Computed Debye temperature and bulk modulus of crystals that contain cobalt

Below you will find 18 crystals that contain cobalt with their Debye temperature and bulk modulus, all of them computed with MEAM in LAMMPS.

```
crystal     structure  elastic Debye temperature (K)  bulk modulus (GPa)
CoPt7           Fm-3m                            256                 269
MnFeCo2          Imm2                            375                 192
Fe3Co2Ni        P-3m1                            416                 202
Co7Pt           Fm-3m                            418                 214
MnFeCoNi2          Pm                            423                 180
MnFe4Co3         Cmm2                            428                 191
Fe2CoNi2         I4mm                            430                 188
Mn2CoNi5         Pmmm                            436                 179
MnCo3Ni           R3m                            443                 187
Co5Pd3             Pm                            447                 237
MnFeCo3Ni3       R-3m                            463                 203
FeCoNi6          Pmm2                            464                 185
Fe3Co2Ni7        P2/m                            486                 194
CoNi7           Fm-3m                            486                 195
CoNi3            Cmmm                            489                 204
Co3Pd2           C2/m                            502                 279
Al2CoNi          Pmma                            540                 161
AlCo        CsCl type                            618                 163
```

- Co3Pd2 has the highest bulk modulus in the table, 279 GPa, and Al2CoNi the lowest, 161 GPa.
- Knowing the bulk modulus of one of these crystals doesn't tell you much about its Debye temperature.
- On average, the bulk modulus is 189 GPa for the 11 crystals that contain nickel and 221 GPa for the remaining ones.